Band gap, interlayer binding energy, mean nearest-neighbour distance and layer spacing for a set of sheets that contain selenium

Here are the band gap, interlayer binding energy, mean nearest-neighbour distance and layer spacing for 12 sheets that contain selenium. All values were calculated with rev-vdW-DF2, using VASP 6.6.1.

| crystal | form | band gap (eV) | binding energy of the two layers (J/m²) | mean nearest-neighbour distance (Å) | layer spacing (Å) |
|---|---|---|---|---|---|
| BiSbSe3 | turned 180°, Se over Sb | 0.389 | 0.3188 | 2.878 | 9.719 |
| MoSe2 | turned 180°, Se over Mo | 1.157 | 0.3644 | 2.538 | 6.519 |
| GaSe | parallel, Se over Se | 1.504 | 0.1591 | 2.467 | 8.655 |
| Sc2GeTe2Se2 | turned 180°, Se over Te | 0.000 | 0.2019 | 2.721 | 14.666 |
| GeSe | turned 180°, Ge over a hollow | 1.075 | 0.2474 | 2.564 | 4.508 |
| CdSiTe2Se | turned 180°, Te over Te | 0.000 | 0.2306 | 2.779 | 10.921 |
| TiSe2 | parallel, Se over Se | 0.000 | 0.2482 | 2.553 | 6.649 |
| HfTeSe | parallel, Se over Hf | 0.000 | 0.2910 | 2.742 | 6.654 |
| Cr2TeSe2 | turned 180°, Te over Se | 0.000 | 0.2341 | 2.579 | 9.923 |
| WTeSe | turned 180°, Te over a hollow | 0.871 | 0.3212 | 2.615 | 6.941 |
| NbTeSe | parallel, Se over Nb | 0.000 | 0.4340 | 2.672 | 6.609 |
| GeSb2Se4 | parallel, Se over Se | 0.000 | 0.2053 | 2.786 | 14.107 |

Of all the crystals here, NbTeSe has the highest interlayer binding energy (0.4340 J/m²), while GaSe has the lowest (0.1591 J/m²). As a rule, a higher interlayer binding energy goes with a smaller layer spacing in this table, with some exceptions. WTeSe and GeSe go against this. The interlayer binding energy of WTeSe is higher (0.3212 J/m² against 0.2474 J/m²), but its layer spacing is larger than that of GeSe (6.941 Å against 4.508 Å). For the 3 crystals that contain germanium, the average interlayer binding energy is 0.2182 J/m². For all the others it is 0.2890 J/m².